Degree of spin polarisation near the Fermi level, mean nearest-neighbour distance and density across crystals that contain nickel

The table lists degree of spin polarisation near the Fermi level, mean nearest-neighbour distance and density for 15 crystals that contain nickel. All values were calculated with PBE in the unnamed code.

\begin{tabular}{lrrrr}
\hline
crystal & structure & degree of spin polarisation (\%) & mean nearest-neighbour distance (Å) & density (g/cm³) \\
\hline
FeCoNi6 & P4/mmm & 76.7 & 2.49 & 8.796 \\
CoNiPt & P3m1 & 70.7 & 2.52 & 13.466 \\
Fe2Ni5 & Immm & 68.1 & 2.49 & 8.621 \\
Ni2PdPt & Pmmm & 66.4 & 2.63 & 13.035 \\
NiAgAuPd & Cm & 60.5 & 2.69 & 12.581 \\
FeNiB2 & I-4m2 & 36.7 & 1.96 & 7.045 \\
Fe2Ni & I4/mmm & 36.6 & 2.49 & 8.235 \\
MnCoNiPd & Pmmm & 36.2 & 2.61 & 9.117 \\
Co2NiRu3 & P4/mmm & 30.3 & 2.53 & 10.613 \\
NiCu2Ru & Cm & 23.8 & 2.53 & 9.693 \\
MnAl2Ni & P4/mmm & 21.9 & 2.53 & 5.524 \\
NiAgRu & Fmm2 & 20.9 & 2.54 & 10.207 \\
MnCo2Ni & Pmm2 & 16.6 & 2.46 & 8.670 \\
Ni2WSb & Heusler & 14.9 & 2.66 & 12.078 \\
FeNiW6 & Pm-3 & 6.2 & 2.53 & 16.909 \\
\hline
\end{tabular}

For degree of spin polarisation near the Fermi level, FeCoNi6 leads with 76.7 %. FeNiW6 comes last with 6.2 %. There is no clear pattern between the degree of spin polarisation near the Fermi level and the mean nearest-neighbour distance in this data. FeNiB2 and Fe2Ni have nearly the same degree of spin polarisation near the Fermi level: 36.7 % and 36.6 %. Their mean nearest-neighbour distances differ clearly: 1.96 Å and 2.49 Å. Calculated volumes with PBE are usually slightly large. So the densities are slightly low.